Calculated minimum direct gap, effective hole mass and effective electron mass for crystals that contain sulfur

We ran PBE calculations in CP2K 2026.2 for 19 crystals that contain sulfur, and the table gives their minimum direct gap, effective hole mass and effective electron mass. These calculations start from structures that had already been relaxed with PBEsol.

```
crystal            minimum direct gap (eV)  hole mass (mₑ)  electron mass (mₑ)
AgPS2 (R-3)                          1.694            2.09                1.72
BaPS3 (P2_1/c)                       3.107            1.31                1.20
SrWS4 (I4_1/a)                       1.207            1.31                0.90
Cd4SiS6 (Cc)                         1.531            1.12                0.19
ZrSn3S8 (R-3m)                       0.652            0.89                0.43
Mg6ZnS7 (R-3m)                       2.275            0.86                0.41
WSO6 (P42_12)                        0.584            0.82                0.97
Ba3Zr2S7 (I4/mmm)                    0.705            0.77                0.24
Al2S3 (R-3c)                         2.777            0.72                0.46
Y2TlCuS4 (Cmcm)                      1.105            0.68                0.59
AlInS3 (R3c)                         1.735            0.67                0.14
Bi2SO2 (I4/mmm)                      1.622            0.66                0.19
Al2GaInS6 (R3)                       1.704            0.65                0.15
Mg2Zn3S5 (R3m)                       2.343            0.52                0.20
Zn2CdS3 (P3m1)                       1.479            0.48                0.16
MgZn5S6 (R3)                         2.353            0.48                0.19
MgZn3S4 (Pm)                         2.366            0.46                0.19
Mg2Zn3SeS4 (R3m)                     1.816            0.41                0.18
ZnCdSeS (P3m1)                       1.220            0.27                0.11
```

In most pairs, the crystal with the larger effective electron mass also has the larger effective hole mass. Compare Y2TlCuS4 with Cd4SiS6. With 0.59 mₑ, Y2TlCuS4 has a larger effective electron mass than Cd4SiS6 (0.19 mₑ), and still its effective hole mass of 0.68 mₑ is smaller than that of Cd4SiS6, which is 1.12 mₑ. Another case that does not fit is MgZn3S4 compared with AlInS3. With 0.19 mₑ, MgZn3S4 has a larger effective electron mass than AlInS3 with 0.14 mₑ, and still the effective hole mass of MgZn3S4 (0.46 mₑ) is smaller than that of AlInS3 (0.67 mₑ).